Each row below is one of 12 crystals of space group P4/n, with its formation energy, maximum atomic spin moment and volume per atom as calculated by VASP 6.6.1 using PBE+U.

| crystal | formation energy (eV/atom) | max. spin moment of an atom (μB) | volume per atom (Å³) |
|---|---|---|---|
| Cr4CdO9 | −1.749 | 2.3 | 12.5 |
| CrMoO5 | −1.926 | 2.5 | 12.7 |
| CsMnF4 | −2.967 | 3.9 | 17.8 |
| VMoO5 | −2.201 | 1.0 | 15.0 |
| CaMn4O9 | −1.752 | 3.4 | 12.7 |
| MgMn4O9 | −1.745 | 3.8 | 10.1 |
| FeReO5 | −1.813 | 4.2 | 14.2 |
| VNO5 | −1.127 | 0.0 | 13.2 |
| CaV4O9 | −2.644 | 1.1 | 13.2 |
| CrSeO5 | −1.365 | 2.5 | 11.6 |
| Eu5Br8Cl2 | −2.537 | 6.7 | 31.6 |
| CsKMn2F8 | −2.963 | 3.9 | 16.4 |

The volume per atom spans from 10.1 Å³ for MgMn4O9 up to 31.6 Å³ for Eu5Br8Cl2. On the whole, formation energy and volume per atom move in opposite directions here: a higher formation energy usually comes with a smaller volume per atom. The trend does not hold for VNO5 and Cr4CdO9. VNO5 has a higher formation energy than Cr4CdO9 (−1.127 eV/atom and −1.749 eV/atom). Its volume per atom of 13.2 Å³ is still larger than the 12.5 Å³ of Cr4CdO9. VMoO5 likewise does not follow the tendency when set against CaV4O9. With −2.201 eV/atom, its formation energy is higher than the −2.644 eV/atom of CaV4O9, while its volume per atom is larger, at 15.0 Å³ compared with 13.2 Å³. Averaged over the 9 crystals that contain oxygen, the volume per atom is 12.8 Å³. For the remaining crystals it is 21.9 Å³.